# Crystals that contain nitrogen: band gaps

The table below lists the band gaps of 14 crystals that contain nitrogen, calculated with WC in Quantum ESPRESSO 7.5. Structural relaxation had been carried out beforehand with PBE, and the resulting structures were used without further change. The mean atomic mass requires no calculation. It is obtained from the formula of each crystal.

| crystal | structure | band gap (eV) | mean atomic mass (u) |
|---|---|---|---|
| YGa3N4 | Pm-3m | 0.0 | 44.26 |
| Zr2AlN | P6_3/mmc | 0.0 | 55.86 |
| ZrN | rock salt | 0.0 | 52.62 |
| InN | wurtzite | 0.0 | 64.41 |
| ZrCdSbN | P3m1 | 0.0 | 84.85 |
| Sc8AlInN10 | R-3m | 0.3 | 32.08 |
| Y2Al3BN6 | P3m1 | 1.1 | 29.47 |
| GaN | wurtzite | 1.6 | 41.87 |
| ScInN2 | R-3m | 1.8 | 46.95 |
| Sc2Al3BN6 | P3m1 | 2.2 | 22.14 |
| Si5GeN8 | R-3m | 2.2 | 23.22 |
| AlGaBN3 | P3m1 | 3.1 | 24.92 |
| MgSiN2 | Pna2_1 | 3.9 | 20.10 |
| Si3N4 | P6_3/m | 4.1 | 20.04 |

A mean band gap of 3.4 eV is found for the 3 crystals that contain silicon, compared with 0.9 eV for the rest of the table. A tendency can be observed for the band gap to be smaller in crystals whose mean atomic mass is higher, though not without exceptions. ScInN2 departs from this tendency: its mean atomic mass is higher than that of Sc8AlInN10 (46.95 u against 32.08 u), yet its band gap is larger (1.8 eV against 0.3 eV).